**Point defects in crystals that contain silicon: maximum gap near the Fermi level and substitution energy**

Listed below are 11 point defects in crystals that contain silicon with their maximum gap near the Fermi level and substitution energy, as computed with PBE in CP2K 2026.2.

```
crystal,crystal structure,defect,max. gap near the Fermi level (eV),substitution energy (eV)
SiGe,Pm,"Ga-doped, cell of 32 atoms",0.20,0.170
Si3Ge5,P3m1,"B-doped, cell of 32 atoms",0.24,0.968
Si13Ge3,Cm,"In-doped, cell of 32 atoms",0.29,1.321
Si3Ge,Pm,"Ga-doped, cell of 24 atoms",0.37,0.524
TiSiO4,Cmmm,"Ta-doped, cell of 24 atoms",1.16,0.253
HfSi2SnO8,Cmm2,"N-doped, cell of 24 atoms",1.26,4.200
HfSi5N8,Pm,"Bi-doped, cell of 42 atoms",1.34,7.654
SiC,zinc blende,"P-doped, cell of 32 atoms",1.43,1.495
Si3Ge3N8,R3,"S-doped, cell of 28 atoms",1.47,3.732
Zr3Si3N8,R3,"Ge-doped, cell of 28 atoms",1.83,1.856
ZrHfSi2O8,I-4m2,"Ge-doped, cell of 36 atoms",4.60,3.899
```

The largest and smallest values of the maximum gap near the Fermi level are those of Ge-doped ZrHfSi2O8 (4.60 eV) and Ga-doped SiGe (0.20 eV). Crystals with a larger maximum gap near the Fermi level generally have a higher substitution energy as well. Contrary to this tendency, the substitution energy of Ge-doped Zr3Si3N8 (1.856 eV) is lower than that of N-doped HfSi2SnO8 (4.200 eV), even though the maximum gap near the Fermi level of Ge-doped Zr3Si3N8 (1.83 eV) is larger than that of N-doped HfSi2SnO8 (1.26 eV). Ta-doped TiSiO4 and B-doped Si3Ge5 also run counter to the tendency. Although Ta-doped TiSiO4 has the larger maximum gap near the Fermi level, at 1.16 eV compared with 0.24 eV, its substitution energy of 0.253 eV is lower than the 0.968 eV of B-doped Si3Ge5. For the 3 crystals that contain hafnium, the maximum gap near the Fermi level averages 2.40 eV. The remaining crystals average 0.87 eV.

Only neutral defects are treated, and the energies assume that atoms are exchanged with the pure elements.